**Band gap, density and volume per atom for a set of crystals of space group I4/mmm**

Here are the band gap, density and volume per atom I calculated for 10 crystals of space group I4/mmm, using vdW-DF as implemented in SIESTA. The mean atomic mass is listed only for reference, since it follows from the formula rather than from the calculations.

| crystal | band gap (eV) | density (g/cm³) | volume per atom (Å³) | mean atomic mass (u) |
|---|---|---|---|---|
| Zr2N2O | 1.629 | 4.07 | 18.5 | 45.3 |
| Ba2ZrO4 | 3.101 | 5.69 | 17.9 | 61.4 |
| Ba2SnO4 | 1.966 | 6.07 | 17.9 | 65.3 |
| TaAl3 | 0.000 | 6.64 | 16.4 | 65.5 |
| Ba2PbO4 | 0.784 | 6.66 | 19.4 | 78.0 |
| CsK3I2Br2 | 3.903 | 3.03 | 45.5 | 83.0 |
| Hf4TiN5 | 0.000 | 11.76 | 11.7 | 83.2 |
| ZrHf4N5 | 0.000 | 11.95 | 12.2 | 87.5 |
| Hf4NbN5 | 0.000 | 12.21 | 11.9 | 87.7 |
| CsRb3I2Br2 | 3.888 | 3.42 | 48.7 | 100.4 |

The volume per atom follows the band gap fairly well, in the sense that crystals whose band gap is larger mostly have a larger volume per atom too. Ba2ZrO4 and Ba2PbO4 go against the trend. With a band gap of 3.101 eV, Ba2ZrO4 lies above Ba2PbO4 at 0.784 eV, while its volume per atom is smaller, at 17.9 Å³ against 19.4 Å³. Among the crystals that contain hafnium, of which there are 3, the mean volume per atom comes to 11.9 Å³. The other crystals have a mean of 26.3 Å³. No crystal in the table has a volume per atom above that of CsRb3I2Br2, which is 48.7 Å³, or below that of Hf4TiN5, which is 11.7 Å³.